Tabulated are calculated formation energy, density and band gap (LDA, VASP) for 16 crystals that contain sulfur. Mean atomic masses are taken from the formulas rather than computed.

\begin{tabular}{lrrrrr}
\hline
crystal & structure & formation energy (eV/atom) & density (g/cm³) & band gap (eV) & mean atomic mass (u) \\
\hline
Pt2TeSe2S & P3m1 & -0.0365 & 9.75 & 0.000 & 118 \\
Bi4Te3S3 & Immm & -0.0689 & 7.97 & 0.000 & 131 \\
Bi4Sb4Te10SeS & P1 & -0.1747 & 7.28 & 0.171 & 135 \\
Ag2GeS3 & Cc & -0.2859 & 5.11 & 0.270 & 64 \\
NaAg2SbS4 & I-42m & -0.3819 & 4.28 & 0.513 & 61 \\
Tl2SnBiAsS6 & P3 & -0.3835 & 6.06 & 0.656 & 91 \\
MoSnSeS3 & P3m1 & -0.4732 & 5.50 & 0.000 & 65 \\
Cd4Se3S & Pmm2 & -0.5675 & 5.64 & 0.500 & 90 \\
Zn2GeSe2S2 & P-42m & -0.5677 & 4.71 & 1.511 & 61 \\
VWTe2S2 & P3m1 & -0.5891 & 7.69 & 0.000 & 92 \\
Pb5SeS4 & I4/mmm & -0.5932 & 8.07 & 0.000 & 124 \\
Zn3TeSeS & Imm2 & -0.6081 & 5.38 & 1.066 & 72 \\
Cd3SeS2 & I-4m2 & -0.6238 & 5.29 & 0.716 & 80 \\
In2S3 & I4\_1/amd & -0.6682 & 4.69 & 0.948 & 65 \\
MgZn5S6 & P3m1 & -0.9869 & 3.92 & 2.235 & 45 \\
LiY3Te2S3 & P-62m & -1.3200 & 3.16 & 1.404 & 69 \\
\hline
\end{tabular}

The density is highest for Pt2TeSe2S, at 9.75 g/cm³, and lowest for LiY3Te2S3, at 3.16 g/cm³. Crystals with a higher density mostly have a higher mean atomic mass as well. An exception is Zn2GeSe2S2: its density is higher than that of LiY3Te2S3 (4.71 g/cm³ against 3.16 g/cm³), yet its mean atomic mass is lower (61 u against 69 u). LiY3Te2S3 has heavier atoms than Zn2GeSe2S2, yet a lower density. The reason is its volume per atom of 36.5 Å³, compared with 21.4 Å³.